The table below gives calculated values of the defect formation energy and gap between filled and empty levels for 15 point defects in crystals that contain cadmium. All calculations used PBE as implemented in GPAW 26.7.0.

```
crystal	crystal structure	defect	defect formation energy (eV)	gap between filled and empty levels (eV)
Cd3TeSeS	P3m1	Te-on-S antisite, cell of 24 atoms	0.306	0.14
Zn3CdS4	P-43m	Cd-on-Zn antisite, cell of 32 atoms	0.370	1.63
Cs4CdHgTe2	R-3m	Cd-on-Hg antisite, −2% biaxial strain in the (0001) plane, cell of 32 atoms	0.587	1.59
CdSe	zinc blende	Se-on-Cd antisite, cell of 32 atoms	1.316	0.49
Cd2TeSe	P3m1	Se-on-Cd antisite (next to 1 Se and 3 Te), cell of 36 atoms	2.064	0.26
Ga2CdTe4	I-4	Te-on-Ga antisite (site 2 of 2), cell of 35 atoms	2.341	0.09
MgCd3Te4	P3m1	Te vacancy (site 2 of 4), cell of 31 atoms	2.434	0.91
Cd2SeS	R3m	Se vacancy, cell of 27 atoms	2.524	1.31
MgCd4Te4S	Cm	Cd vacancy (site 4 of 4), cell of 29 atoms	2.780	0.00
ZnCdTe2	R3m	Cd-on-Te antisite (next to 3 Cd and 1 Zn), cell of 28 atoms	2.919	0.00
Zn2Cd3HgSe6	P3m1	Cd vacancy (site 3 of 3), cell of 35 atoms	3.184	0.00
Zn2CdS3	P3m1	Zn vacancy (site 2 of 4), cell of 35 atoms	4.166	0.00
Cd3SiO5	P4/nmm	Cd vacancy (5-fold site), cell of 35 atoms	4.925	0.00
Mg2Zn2CdO5	R3m	O vacancy (site 3 of 5), cell of 29 atoms	5.181	0.00
Mg3Cd3SeS5	P3m1	Mg vacancy (next to 1 S and 3 Se), cell of 35 atoms	5.232	0.00
```

Crystals with a larger gap between filled and empty levels tend to have a lower defect formation energy. Exceptions do occur. The Se vacancy in Cd2SeS has a larger gap between filled and empty levels than the Te-on-S antisite in Cd3TeSeS (1.31 eV against 0.14 eV), yet its defect formation energy is higher (2.524 eV against 0.306 eV).

The defects are neutral, and their energies refer to atoms exchanged with the pure elements.